The band gap and effective hole mass given here for 11 crystals of four elements were calculated, with r2SCAN+rVV10 as the method and VASP as the code. Before these calculations, the structures had been relaxed with PBEsol.

\begin{tabular}{lrr}
\hline
crystal & band gap (eV) & hole mass (mₑ) \\
\hline
Cs2VAgO4 (Cmc2\_1) & 3.13 & 4.4 \\
TiSnSe4O12 (P-1) & 3.04 & 2.3 \\
ScAl2GaN4 (Cm) & 3.53 & 2.1 \\
Cs2TeBr3Cl3 (R3m) & 2.46 & 1.7 \\
HfSiSn2O8 (Cmm2) & 2.66 & 1.7 \\
Si2SnPbO8 (Pmmm) & 1.43 & 1.5 \\
ZnGa2GeO6 (I4/m) & 0.54 & 1.0 \\
ScTaGe2O6 (Pmm2) & 1.85 & 0.6 \\
Sc2AlIn2N5 (R3m) & 1.42 & 0.6 \\
Y6ScGaN8 (C2/m) & 0.71 & 0.4 \\
Y2ScInN4 (R3m) & 1.22 & 0.4 \\
\hline
\end{tabular}

If we take only the 5 crystals that contain scandium, the mean effective hole mass is 0.8 mₑ, compared with 2.1 mₑ for the remaining ones. As a rule, the effective hole mass tends to be larger where the band gap is larger. Compare Y2ScInN4 and ZnGa2GeO6: Y2ScInN4 has a larger band gap, 1.22 eV against 0.54 eV, and still its effective hole mass of 0.4 mₑ is smaller than the 1.0 mₑ of ZnGa2GeO6.